For 16 crystals that contain cobalt, the maximum atomic spin moment and formation energy given here were computed at the PBE+U level using VASP. Of the quantities listed, the mean atomic mass is the one determined by the formula and not by the calculations.

```
crystal              max. spin moment of an atom (μB)  mean atomic mass (u)  formation energy (eV/atom)
V4FeCoO8 (I-4m2)                                  3.7                 31.90                       -2.25
CoBiO4 (Imma)                                     0.0                 55.32                       -1.24
Rb4CdCo3F12 (P1)                                  2.8                 42.95                       -2.66
BaCoCuF7 (C2)                                     3.2                 39.28                       -2.73
Cd3CoC4O12 (R-3)                                  2.8                 31.81                       -1.74
BaMn4Co3O12 (Im-3)                                3.8                 36.29                       -1.79
Sr3Co2O5 (Immm)                                   2.5                 46.07                       -2.33
Rb2CoF5 (C2/m)                                    3.2                 40.61                       -2.70
Mg2Ta2Co2O9 (P-3c1)                               2.7                 44.82                       -2.76
Na2CaCoF7 (Ima2)                                  3.3                 25.27                       -3.04
Cs2Co2Ge2O7 (P-31m)                               2.8                 49.30                       -1.70
Li2Co3SbO8 (R-3m)                                 0.0                 31.46                       -1.76
EuCo12C6 (R-3m)                                   6.7                 49.01                        0.09
RbCoF4 (Amm2)                                     3.3                 36.73                       -2.54
MnCoNiO4 (Imma)                                   3.2                 33.79                       -1.57
Rb2KCo2F7 (Fmmm)                                  2.8                 38.41                       -2.72
```

The highest formation energy in the table belongs to EuCo12C6 (0.09 eV/atom), and the lowest to Na2CaCoF7 (-3.04 eV/atom). No clear relation between the formation energy and the mean atomic mass is apparent in this table. A mean formation energy of -2.73 eV/atom is found for the 6 crystals that contain fluorine, against -1.71 eV/atom for all other entries.